Table 1 gives calculated values of band gaps for 8 crystals that contain oxygen. The calculations used HSE06@PBE and were run in GPAW. All calculations start from structures that had been relaxed with r2SCAN. Unlike the other columns, the mean atomic mass comes from the formula alone.

| crystal | mean atomic mass (u) | band gap (eV) |
|---|---|---|
| LaLuMgO4 (I4mm) | 57.5 | 4.647 |
| HfSnO4 (P4/mmm) | 60.2 | 2.387 |
| YAuO2 (P6_3/mmc) | 79.5 | 3.474 |
| LaCO (C2/m) | 55.6 | 4.684 |
| Ba2ZrPbO6 (P4/mmm) | 66.9 | 1.598 |
| K2O (antifluorite) | 31.4 | 3.300 |
| BaCO3 (R3m) | 39.5 | 6.500 |
| HfO2 (Pa-3) | 70.2 | 5.778 |

The mean atomic mass varies without a clear dependence on the band gap. BaCO3 shows the largest band gap in the table, with 6.500 eV. Ba2ZrPbO6 lies at the other end, with 1.598 eV.